Calculated values of the minimum direct gap, mean nearest-neighbour distance and density for 12 crystals of space group P-3m1 are collected in the table. The calculations used optB86b-vdW in VASP. Unlike the other columns, the mean atomic mass is not calculated but taken from the formula.

```
crystal,mean atomic mass (u),minimum direct gap (eV),mean nearest-neighbour distance (Å),density (g/cm³)
WMoTe4,131.7,0.93,2.731,8.6
WSeS,98.3,1.68,2.462,8.5
Sc2Ge2Te5,97.0,0.78,2.918,5.6
WMoS4,68.0,1.50,2.411,6.3
Sb2S3,67.9,0.41,2.720,4.6
Mg3Sb2,63.3,1.14,2.887,4.0
Ba3MgNb2O9,51.1,3.05,2.166,6.2
TiSnS4,49.1,0.56,2.507,3.9
Li2InRhO4,37.0,0.43,1.865,4.8
Li2GaRhO4,31.3,0.68,1.839,4.6
Li2ScRhO4,28.2,1.35,1.853,3.8
Li2AlRhO4,26.0,1.33,1.828,4.0
```

Looking at the density column, the highest value belongs to WMoTe4 (8.6 g/cm³) and the lowest to Li2ScRhO4 (3.8 g/cm³). A higher mean atomic mass mostly goes with a higher density in this table. Against this tendency, Mg3Sb2 has a higher mean atomic mass than Li2InRhO4 (63.3 u against 37.0 u) and still a lower density (4.0 g/cm³ against 4.8 g/cm³). Why is Mg3Sb2 the less dense crystal when its atoms are heavier than those of Li2InRhO4? The volume per atom decides it. It is 26.182 Å³ for Mg3Sb2 and 12.700 Å³ for Li2InRhO4, and since density is mean atomic mass over volume per atom, the larger volume wins. For the 3 crystals that contain tungsten, the density averages 7.8 g/cm³. The other crystals average 4.6 g/cm³.

Not all of these crystals are necessarily possible to make, and some exist only on paper. Calculations like these cannot settle that question.